Films that contain indium: calculated surface energy, minimum direct gap and ionisation energy

The table below lists the surface energy, minimum direct gap and ionisation energy of 11 films that contain indium, calculated with PBEsol in the unnamed code.

| crystal | crystal structure | film | surface energy (J/m²) | minimum direct gap (eV) | ionisation energy (eV) |
|---|---|---|---|---|---|
| Sc3In2N5(110) | C2/m | 9.1 Å | 2.3 | 0.74 | 4.032 |
| AlIn2Cu3O6(010) | C2/m | 4.7 Å | 1.1 | 0.48 | 4.276 |
| ScInS2(11-20) | P6_3/mmc | 5.5 Å | 0.7 | 0.90 | 4.401 |
| GaInBiAs(11-20) | R3m | 11.0 Å | 0.5 | 0.32 | 4.404 |
| InCuSe2(11-20) | R3m | 6.1 Å | 0.4 | 0.31 | 4.869 |
| GaInAs2(11-20) | P3m1 | 10.3 Å | 0.5 | 0.93 | 5.012 |
| Ga2In3As2P3(11-20) | R3m | 8.2 Å | 0.6 | 1.23 | 5.127 |
| AlGaIn2As3P(010) | Cm | 6.2 Å | 0.7 | 0.61 | 5.144 |
| In5P3N2(11-20) | R3m | 3.9 Å | 0.5 | 1.59 | 5.463 |
| Ga2In2Te5S(010) | Cm | 4.2 Å | 0.2 | 1.47 | 5.592 |
| In2O3(0001) | R-3c | 7.3 Å | 1.1 | 1.64 | 6.777 |

- Of all entries, In2O3(0001) shows the largest minimum direct gap, 1.64 eV, and InCuSe2(11-20) the smallest, 0.31 eV.
- For most of the crystals, a larger minimum direct gap goes together with a higher ionisation energy.
- Not all crystals follow this pattern. The minimum direct gap is larger for Sc3In2N5(110) (0.74 eV) than for InCuSe2(11-20) (0.31 eV), whereas the ionisation energy of Sc3In2N5(110) (4.032 eV) is lower than that of InCuSe2(11-20) (4.869 eV).